Table of elastic constant C44, elastic constant C11 and transverse speed of sound for crystals that contain chlorine

For 9 crystals that contain chlorine, the elastic constant C44, elastic constant C11 and transverse speed of sound were calculated with PBEsol using GPAW. The results are given in the table below.

| crystal | C44 (GPa) | C11 (GPa) | transverse speed of sound (km/s) |
|---|---|---|---|
| Cs2PtCl6 (Fm-3m) | 8.04 | 19.4 | 1.28 |
| KTlCl2 (P-3m1) | 13.01 | 26.4 | 1.39 |
| Cs2CdPbCl6 (Fm-3m) | 7.42 | 57.2 | 1.65 |
| K2SnCl6 (Fm-3m) | 9.86 | 22.7 | 1.67 |
| Cs2NaLaCl6 (Fm-3m) | 6.70 | 41.4 | 1.72 |
| Cs2NaLaCl6 (P4/mmm) | 6.59 | 28.6 | 1.73 |
| Cs2NaSbCl6 (Fm-3m) | 7.92 | 43.3 | 1.78 |
| CaCl2 (fluorite) | 7.06 | 95.8 | 2.44 |
| Ca3PCl3 (Pm-3m) | 21.16 | 104.5 | 3.47 |

A tendency was seen for the transverse speed of sound to be higher in crystals with a higher elastic constant C11. Compared with Cs2NaLaCl6 (P4/mmm), Cs2CdPbCl6 had a higher elastic constant C11 (57.2 GPa against 28.6 GPa) but a lower transverse speed of sound (1.65 km/s against 1.73 km/s), contrary to the trend. With 104.5 GPa, Ca3PCl3 showed the highest elastic constant C11 of all entries. At the other end, the elastic constant C11 of Cs2PtCl6 was 19.4 GPa.